I ran r2SCAN calculations in GPAW for 8 crystals that contain oxygen. The table gives their band gaps. I took structures that had already been relaxed with PBEsol. The mean atomic mass is simply taken from the composition.

```
crystal     structure  mean atomic mass (u)  band gap (eV)
Ce2O3           P-3m1                 65.65          0.000
TiGeO4         P6_3mc                 30.75          4.866
Mn3Co3S2O4       C2/m                 39.14          0.000
ZnO         rock salt                 40.69          1.539
SrSnO2         P2_1/c                 59.58          1.910
NaTi2BiO6       Fm-3m                 42.37          2.050
Li2MnSiO4       I-42m                 20.11          2.636
GeO2           rutile                 34.88          2.209
```

Crystals with a higher mean atomic mass mostly have a smaller band gap. It is a tendency, not a strict rule. Compare SrSnO2 with Mn3Co3S2O4. SrSnO2 has the higher mean atomic mass of the two, 59.58 u against 39.14 u. Its band gap is still larger, 1.910 eV against 0.000 eV.